Notes on films that contain oxygen: work function, mean nearest-neighbour distance, net spin moment per atom and surface energy

The table below covers 6 films that contain oxygen. Its columns give the work function, mean nearest-neighbour distance, net spin moment per atom and surface energy. None of these values was measured. They come from PBE calculations in Quantum ESPRESSO 7.5.

\begin{tabular}{lrrrrrr}
\hline
crystal & crystal structure & film & work function (eV) & mean nearest-neighbour distance (Å) & net moment per atom (μB) & surface energy (J/m²) \\
\hline
Sr2CoReO6(100) & I4/m & 11.2 Å & 4.0 & 2.001 & 0.200 & 0.9 \\
TaCrO4(100) & Cmmm & 6.5 Å & 5.0 & 1.892 & 0.468 & 1.3 \\
TiNbO4(100) & I-4m2 & 7.8 Å & 3.8 & 1.888 & 0.000 & 0.5 \\
MnO2(100) & rutile & 6.7 Å & 6.8 & 1.856 & 1.000 & 0.9 \\
TiVO4(100) & I-4m2 & 3.8 Å & 4.8 & 1.818 & 0.146 & 0.4 \\
VO2(100) & P4\_2/mnm & 4.6 Å & 5.5 & 1.800 & 0.333 & 0.6 \\
\hline
\end{tabular}

The largest work function belongs to MnO2(100) (6.8 eV). The smallest work function belongs to TiNbO4(100) (3.8 eV). In most cases a larger work function goes with a larger net spin moment per atom. TiVO4(100) and Sr2CoReO6(100) break the pattern. TiVO4(100) has the larger work function, at 4.8 eV against 4.0 eV. Its net spin moment per atom, 0.146 μB, is smaller than the 0.200 μB of Sr2CoReO6(100).